Below are 13 point defects in crystals that contain oxygen with their distance to the site's neighbours and change in volume per atom, as calculated using UPET with PET-OMat-S.

| crystal | crystal structure | defect | mean distance to neighbours (Å) | change in volume (%) |
|---|---|---|---|---|
| PbO2 | Pa-3 | 12.5% Ge | 1.9911 | -4.4 |
| BaSnO3 | cubic perovskite | 8.33% S | 2.4002 | 6.5 |
| Ba2CaIrO6 | Fm-3m | Ru-doped, cell of 40 atoms | 1.9364 | -0.3 |
| SrCu3Sn4O12 | Im-3 | Fe-doped, cell of 40 atoms | 2.0675 | 0.6 |
| ZrO2 | Ccce | Nb-doped, +2% biaxial strain in the (110) plane, cell of 24 atoms | 2.0064 | -0.3 |
| Ba2TiSnO6 | P4mm | Ni-doped, cell of 40 atoms | 2.1347 | -0.6 |
| YTaO4 | P2/c | 12.5% Se | 2.5173 | 17.3 |
| SiO2 | C2 | 25% Ag | 1.9816 | -2.9 |
| BaSr2Ti3O9 | P-3m1 | Cl-doped, cell of 30 atoms | 2.4446 | 4.5 |
| IrO2 | P4_2/mnm | Sb-doped, cell of 24 atoms | 2.0311 | 1.7 |
| VAlO4 | P6_3mc | Pb-doped, cell of 36 atoms | 2.2505 | 4.2 |
| HgWTeO6 | P-42_1m | Bi-doped, cell of 36 atoms | 2.3167 | 0.1 |
| CaTaAlO5 | C2/c | Hg-doped, cell of 32 atoms | 2.1698 | 5.3 |

By and large, distance to the site's neighbours increases along with change in volume per atom across these crystals. One exception: Ru-doped Ba2CaIrO6 has the larger change in volume per atom (-0.3 % against -4.4 % for PbO2 with 12.5% Ge), yet its distance to the site's neighbours (1.9364 Å) is smaller than that of PbO2 with 12.5% Ge (1.9911 Å). The largest distance to the site's neighbours in the table belongs to YTaO4 with 12.5% Se (2.5173 Å), the smallest to Ru-doped Ba2CaIrO6 (1.9364 Å).